The transverse speed of sound and bulk modulus in this table came from PBEsol calculations run in VASP, one for each of the 8 crystals of space group P4/nmm.

```
crystal  transverse speed of sound (km/s)  bulk modulus (GPa)
LiMnAs                               2.59                  45
HfAu                                 2.05                 159
InAuSb                               1.09                  79
ZrAl2Cu                              3.46                 109
NaMnAs                               2.55                  42
TaNb                                 2.01                 197
CdCoAs                               2.09                 108
KMnBi                                1.58                  22
```

Here transverse speed of sound did not follow bulk modulus in either direction in any clear way. We grouped together the 3 crystals that contain manganese. Their bulk modulus averaged 36 GPa, while the other crystals averaged 130 GPa.